**Films that contain carbon: surface energy, minimum direct gap and ionisation energy**

Here 14 films that contain carbon are set side by side by their surface energy, minimum direct gap and ionisation energy. Every value was computed with PBEsol using VASP 6.6.1.

| crystal | crystal structure | film | surface energy (J/m²) | minimum direct gap (eV) | ionisation energy (eV) |
|---|---|---|---|---|---|
| Si4GeC(100) | Imm2 | 3.6 Å | 1.0 | 0.204 | 4.38 |
| TiSiC2(11-20) | P3m1 | 8.1 Å | 2.1 | 1.052 | 4.38 |
| VAlC2(11-20) | R3m | 6.5 Å | 2.2 | 0.746 | 4.45 |
| NbSi3C4(11-20) | R3m | 6.3 Å | 2.3 | 0.255 | 4.58 |
| Al2CS(11-20) | R3m | 6.9 Å | 1.3 | 1.125 | 4.89 |
| Si2GeC(11-20) | R3m | 3.5 Å | 0.9 | 1.042 | 5.04 |
| Ga2CS(11-20) | R3m | 10.5 Å | 1.1 | 0.994 | 5.09 |
| Si5C(100) | Imm2 | 3.5 Å | 1.1 | 1.329 | 5.21 |
| MgSnCS(11-20) | R3m | 3.8 Å | 0.6 | 0.978 | 5.27 |
| KCSN(010) | Pbcm | 9.9 Å | 0.2 | 4.225 | 5.97 |
| Li2CO3(001) | C2/c | 5.6 Å | 0.2 | 5.142 | 6.04 |
| KLaC2O6(010) | Cm | 10.4 Å | 0.3 | 4.118 | 6.22 |
| LiHC2O2(010) | P-1 | 14.1 Å | 0.3 | 2.984 | 6.29 |
| BaMgC2O6(11-20) | R-3m | 5.0 Å | 0.8 | 4.076 | 6.54 |

With an ionisation energy of 4.38 eV for Si4GeC(100) and 4.45 eV for VAlC2(11-20), the two crystals are nearly matched, but their surface energy is not, at 1.0 J/m² and 2.2 J/m². There is a general trend linking the two properties. Crystals whose ionisation energy is higher mostly have a surface energy that is lower.

Not every crystal follows suit. Although BaMgC2O6(11-20) exceeds KCSN(010) in ionisation energy, with 6.54 eV against 5.97 eV, its surface energy of 0.8 J/m² is higher than that of KCSN(010), which is 0.2 J/m². Taken as a group, the 4 crystals that contain oxygen reach an average surface energy of 0.4 J/m², whereas the rest average 1.3 J/m².